Calculated densities of states near the Fermi level for crystals of space group Pm-3m

Calculated with rSCAN in VASP, the densities of states near the Fermi level of 7 crystals of space group Pm-3m are collected in the table below. The crystal structures had been relaxed with PBEsol before these calculations. Mean atomic masses in the table follow from the formulas and are not results of the calculations.

| crystal | mean atomic mass (u) | DOS within 0.2 eV of the Fermi level (states/eV per atom) |
|---|---|---|
| Fe3ReN | 73.6 | 0.790 |
| Fe3NiN | 48.0 | 0.702 |
| V3WC4 | 48.1 | 0.522 |
| EuB6 | 31.0 | 0.511 |
| Ti3WC4 | 46.9 | 0.307 |
| Zr4CN3 | 52.4 | 0.279 |
| Hf3WC4 | 95.9 | 0.279 |

Across the table, knowing the density of states near the Fermi level of a crystal says little about its mean atomic mass. Averaged over the 4 crystals that contain carbon, the density of states near the Fermi level is 0.347 states/eV per atom. For the rest it is 0.668 states/eV per atom.